Computed gap between filled and empty levels and maximum atomic spin moment, point defects in crystals that contain strontium

For 20 point defects in crystals that contain strontium, the gap between filled and empty levels and maximum atomic spin moment below were calculated with HSE06 in the unnamed plane-wave code. Structures: relaxed with r2SCAN before the calculations reported here.

| crystal | crystal structure | defect | gap between filled and empty levels (eV) | max. spin moment of an atom (μB) |
|---|---|---|---|---|
| Sr2CrClO4 | Pbcm | O vacancy (site 2 of 2), cell of 31 atoms | 1.615 | 1.988 |
| SrMoO4 | I4_1/a | K-doped, cell of 48 atoms | 0.000 | 0.104 |
| Sr2As | I4/mmm | As interstitial, cell of 31 atoms | 0.000 | 0.047 |
| SrSiO3 | C2/c | B-doped, cell of 30 atoms | 2.554 | 0.375 |
| SrBiClO2 | Cmcm | 25% Se | 1.246 | 0.469 |
| SrTa2O6 | P4/mmm | Ta vacancy, cell of 35 atoms | 2.699 | 0.307 |
| Sr2NiTeO6 | I4/m | Ca-doped, cell of 50 atoms | 3.709 | 1.730 |
| Sr3V2O8 | R-3m | Sc-doped, cell of 52 atoms | 0.000 | 0.133 |
| SrO2 | Cmcm | Y-doped, cell of 36 atoms | 3.037 | 0.501 |
| Sr2NbAlO6 | Fm-3m | Zn-doped, cell of 40 atoms | 0.000 | 0.149 |
| SrCl2 | fluorite | Sr vacancy, cell of 23 atoms | 0.000 | 0.192 |
| SrHfO3 | Pnma | Hf vacancy, cell of 39 atoms | 0.687 | 0.728 |
| Sr2Ti3O8 | C2/m | Sc-doped, cell of 26 atoms | 0.000 | 0.234 |
| Sr4SnO6 | R-3c | Sr vacancy (6-fold site), cell of 43 atoms | 0.038 | 0.201 |
| Sr2ZnMoO6 | I4/m | Sr vacancy, cell of 29 atoms | 0.942 | 0.669 |
| SrGa2Te2Se2 | Cccm | Sb-doped, cell of 28 atoms | 1.040 | 0.327 |
| Sr2MgWO6 | I4/m | Mg vacancy, cell of 39 atoms | 0.000 | 0.318 |
| SrZrO3 | Pnma | In-doped, cell of 40 atoms | 0.000 | 0.142 |
| Sr2FeO3 | Immm | Fe vacancy, cell of 29 atoms | 1.978 | 3.487 |
| BaSrHfTiO6 | F-43m | La-doped, cell of 40 atoms | 0.000 | 0.140 |

Crystals with a larger gap between filled and empty levels mostly have a larger maximum atomic spin moment. An exception: the Ta vacancy in SrTa2O6 has a larger gap between filled and empty levels than the Hf vacancy in SrHfO3 (2.699 eV against 0.687 eV), and still its maximum atomic spin moment of 0.307 μB is smaller than that of the Hf vacancy in SrHfO3, 0.728 μB. The maximum atomic spin moment ranges from 0.047 μB for the As interstitial in Sr2As to 3.487 μB for the Fe vacancy in Sr2FeO3.